# Computed defect formation energy and maximum shift of a host atom of point defects in crystals that contain phosphorus

Here are defect formation energy and maximum shift of a host atom for 16 point defects in crystals that contain phosphorus. The calculations used MACE-MPA-0 and were carried out in MACE.

```
crystal,crystal structure,defect,defect formation energy (eV),max. shift of a host atom (Å)
Sc2AsPO8,I-4m2,"P-on-As antisite, cell of 48 atoms",-4.0,0.164
Ga6Sb2AsP3,C2,"As-on-Sb antisite, cell of 48 atoms",-0.5,0.139
Li14P2N6O3,P-3,"O interstitial, cell of 26 atoms",-0.4,0.539
Ga2AsP,R3m,"P-on-As antisite (site 1 of 2), cell of 32 atoms",-0.2,0.077
Al8As5P3,Cm,"As-on-P antisite (site 2 of 3), cell of 32 atoms",0.2,0.077
LiYAgP2,Pmmm,"N interstitial, cell of 31 atoms",0.4,0.514
TaNbAsP,Imm2,"As-on-P antisite, cell of 36 atoms",0.7,0.048
CaZnNiP2,I-4m2,"H interstitial, cell of 26 atoms",0.9,0.386
NaSnP,P6_3mc,"Sn-on-Na antisite, cell of 24 atoms",1.2,0.068
In6As5P,P3m1,"H interstitial, cell of 37 atoms",1.3,0.715
AlInP2,R3m,"P-on-In antisite, cell of 28 atoms",1.6,0.235
RuP2,Pnnm,"P vacancy, cell of 23 atoms",2.2,0.109
Be2Si2As3P,Pm,"Be-on-As antisite (site 1 of 3), cell of 32 atoms",3.0,0.240
Nb4AsP3,Pmm2,"Nb vacancy (site 1 of 4), cell of 31 atoms",3.0,0.053
Al4SbAs2P,P3m1,"As vacancy (site 1 of 2), cell of 31 atoms",3.1,1.619
Al7AsP6,Cm,"Al vacancy (site 4 of 7), cell of 41 atoms",3.5,0.307
```

In this table, maximum shift of a host atom and defect formation energy show no clear relation. The defect formation energy ranges from -4.0 eV for the P-on-As antisite in Sc2AsPO8 to 3.5 eV for the Al vacancy in Al7AsP6. Only neutral defects are included. The reservoir for exchanged atoms is the pure elements.